# Volume per atom, net spin moment per atom outside the frozen 4f shells and formation energy in crystals of space group P4_2/mnm that contain iron

I ran PBE calculations in VASP 6.6.1 for 10 crystals of space group P4_2/mnm that contain iron, and the table collects the resulting volume per atom, net spin moment per atom outside the frozen 4f shells and formation energy. I include the mean atomic mass for reference. It depends only on the formula.

| crystal | mean atomic mass (u) | volume per atom (Å³) | net moment per atom, without frozen 4f (μB) | formation energy (eV/atom) |
|---|---|---|---|---|
| Er2FeB2 | 82.40 | 15.8 | 0.0 | -0.113 |
| HoFe4P2 | 64.32 | 12.6 | 0.5 | -0.706 |
| TmFe4P2 | 64.89 | 12.5 | 0.5 | -0.714 |
| ErZrZnFe2 | 87.11 | 17.6 | 0.6 | -0.105 |
| TmFe4Ge2 | 76.80 | 14.0 | 0.6 | -0.300 |
| HoFe4Ge2 | 76.22 | 14.1 | 0.6 | -0.298 |
| TbAl2Fe4 | 62.32 | 14.8 | 0.9 | -0.148 |
| TmFe4As2 | 77.45 | 14.2 | 1.0 | -0.426 |
| TbFe4As2 | 76.02 | 14.5 | 1.0 | -0.429 |
| PrFe4As2 | 73.45 | 15.6 | 1.3 | -0.382 |

ErZrZnFe2 has the largest volume per atom here (17.6 Å³), while TmFe4P2 sits at the other end with 12.5 Å³. I see a general tendency for the formation energy to be higher when the volume per atom is larger. It is a tendency, not a law. The tendency does not hold for TbFe4As2 compared with TmFe4Ge2. Although the volume per atom of TbFe4As2 is larger (14.5 Å³ against 14.0 Å³), its formation energy, -0.429 eV/atom, is lower than the -0.300 eV/atom of TmFe4Ge2. The volume per atom barely separates Er2FeB2 (15.8 Å³) from PrFe4As2 (15.6 Å³). The formation energy does, at -0.113 eV/atom against -0.382 eV/atom.